# Crystals of space group I4mm that contain oxygen compared by minimum direct gap and effective electron mass

We calculated the minimum direct gap and effective electron mass for 21 crystals of space group I4mm that contain oxygen with r2SCAN in VASP, and the results are listed below. You do not need a calculation for the mean atomic mass: it comes straight from the formula.

| crystal | mean atomic mass (u) | minimum direct gap (eV) | electron mass (mₑ) |
|---|---|---|---|
| TaSbO5 | 54.67 | 2.587 | 1.00 |
| HfTiPb3O7 | 80.00 | 2.098 | 0.83 |
| Sr3HfTiO7 | 50.10 | 2.582 | 0.72 |
| Ca3HfTiO7 | 38.22 | 2.559 | 0.71 |
| LaScZnO4 | 44.75 | 1.774 | 0.69 |
| CaLaAlO4 | 38.57 | 3.897 | 0.65 |
| SrCaTi2O6 | 31.94 | 2.387 | 0.64 |
| BaCaHf2O6 | 63.04 | 4.266 | 0.61 |
| LaLuMgO4 | 57.45 | 3.466 | 0.55 |
| Sr3ZrHfO7 | 53.71 | 4.086 | 0.55 |
| Ba3HfSnO7 | 68.43 | 3.819 | 0.53 |
| HfWO5 | 63.19 | 1.946 | 0.48 |
| Sr3HfSnO7 | 56.00 | 4.151 | 0.45 |
| ZrTiGe2O6 | 38.03 | 2.977 | 0.43 |
| TiWO5 | 44.53 | 1.082 | 0.41 |
| LaMgAlO4 | 36.31 | 3.475 | 0.38 |
| Mg2ZnSnO4 | 37.09 | 2.868 | 0.35 |
| TiSnPb2O6 | 67.70 | 3.094 | 0.33 |
| Ba4BiPO | 115.04 | 0.897 | 0.26 |
| Sr2Ca2BiSbO | 86.02 | 1.254 | 0.21 |
| HfGeN2O | 59.03 | 1.308 | 0.20 |

In this table, the mean atomic mass and the effective electron mass are not related in any clear way. For TaSbO5, the mean atomic mass is 54.67 u and the effective electron mass is 1.00 mₑ. For Sr3ZrHfO7, the mean atomic mass is close at 53.71 u, but the effective electron mass is clearly different at 0.55 mₑ. One caution: these calculations can't show whether every crystal here can be made. Some are only known on paper.